PBEsol calculations in VASP 6.6.1 supplied the volume per atom and density of the 9 crystals of the CdI2 type in the following table. Only the mean atomic mass is not a computed value. It is given by the formula of each crystal.

| crystal | volume per atom (Å³) | mean atomic mass (u) | density (g/cm³) |
|---|---|---|---|
| SrCl2 | 33.11 | 53 | 2.6 |
| TiS2 | 18.31 | 37 | 3.4 |
| TiO2 | 12.64 | 27 | 3.5 |
| TiSe2 | 20.68 | 69 | 5.5 |
| RuS2 | 16.03 | 55 | 5.7 |
| PdS2 | 16.45 | 57 | 5.7 |
| CdO2 | 11.79 | 48 | 6.8 |
| Tl2S | 29.18 | 147 | 8.4 |
| ReSb2 | 21.53 | 143 | 11.0 |

- The density and the mean atomic mass broadly go together: crystals whose density is higher mostly have a higher mean atomic mass.
- An exception is CdO2: its density is higher than that of TiSe2 (6.8 g/cm³ against 5.5 g/cm³), yet its mean atomic mass is lower (48 u against 69 u).
- Because the atoms of TiSe2 take up more room than those of CdO2, at 20.68 Å³ compared with 11.79 Å³, TiSe2 is the less dense of the two in spite of its heavier atoms.
- Averaged over the 3 crystals that contain titanium, the density is 4.1 g/cm³, against 6.7 g/cm³ for the others.